Results for crystals of space group P3m1 that contain iridium: density, Fermi velocity and lattice parameter a

The table lists the density, Fermi velocity and lattice parameter a of 9 crystals of space group P3m1 that contain iridium, calculated with LDA in VASP. The column of mean atomic mass is derived from the formula rather than calculated.

<table>
<tr><th>crystal</th><th>density (g/cm³)</th><th>mean Fermi velocity (×10⁵ m/s)</th><th>mean atomic mass (u)</th><th>a (Å)</th></tr>
<tr><td>Al2RhIr</td><td>10.260</td><td>4.508</td><td>87.3</td><td>2.7959</td></tr>
<tr><td>Ag2RhIr</td><td>14.368</td><td>4.001</td><td>127.7</td><td>2.7275</td></tr>
<tr><td>Pt2RhIr</td><td>19.933</td><td>3.550</td><td>171.3</td><td>2.7147</td></tr>
<tr><td>NiIrRu2</td><td>14.780</td><td>4.068</td><td>113.3</td><td>2.6672</td></tr>
<tr><td>CoCuAgIr</td><td>13.494</td><td>2.925</td><td>105.6</td><td>2.6590</td></tr>
<tr><td>AlCoCuIr</td><td>11.584</td><td>2.182</td><td>85.4</td><td>2.6552</td></tr>
<tr><td>Cu2RhIr</td><td>13.942</td><td>3.754</td><td>105.6</td><td>2.6337</td></tr>
<tr><td>CoCuRhIr</td><td>14.005</td><td>3.005</td><td>104.4</td><td>2.6310</td></tr>
<tr><td>CoNiCuIr</td><td>13.323</td><td>2.484</td><td>93.3</td><td>2.5815</td></tr>
</table>

Crystals with a larger lattice parameter a tend to have a higher Fermi velocity as well. An exception is CoCuAgIr: its lattice parameter a is larger than that of Cu2RhIr (2.6590 Å against 2.6337 Å), yet its Fermi velocity is lower (2.925 ×10⁵ m/s against 3.754 ×10⁵ m/s).